**Ionisation energy, minimum direct gap and electron affinity of films that contain tin, a worked exercise**

Consider the following 6 films that contain tin. Their ionisation energy, minimum direct gap and electron affinity were calculated using SIESTA at the vdW-DF-C09 level, and the results are given in the table. It should be borne in mind that the atomic positions and cell shapes come from a prior relaxation with PBEsol.

```
crystal,crystal structure,film,ionisation energy (eV),minimum direct gap (eV),electron affinity (eV)
SnC(10-10),P6_3mc,"6.2 Å, H-capped",4.64,2.4,2.283
NaSnN(11-20),P6_3mc,10.0 Å,3.26,0.8,2.488
SnPb3Te2Se2(100),C2/m,14.4 Å,3.93,0.4,3.545
ScAuSn(110),half-Heusler,4.5 Å,3.99,0.4,3.585
CdSnP2(11-20),R3m,4.2 Å,5.44,1.4,4.088
Ba2SnPbO6(100),–,"9 Å, O at the surface",5.76,0.4,5.425
```

Looking down the ionisation energy column, the values run from 3.26 eV for NaSnN(11-20) up to 5.76 eV for Ba2SnPbO6(100). The ionisation energy and the electron affinity broadly rise together: the crystals with a higher ionisation energy are, for the most part, those with a larger electron affinity. This does not hold for every pair. Although the ionisation energy of SnC(10-10) (4.64 eV) is higher than that of SnPb3Te2Se2(100) (3.93 eV), the electron affinity of SnC(10-10) is smaller: 2.283 eV against 3.545 eV.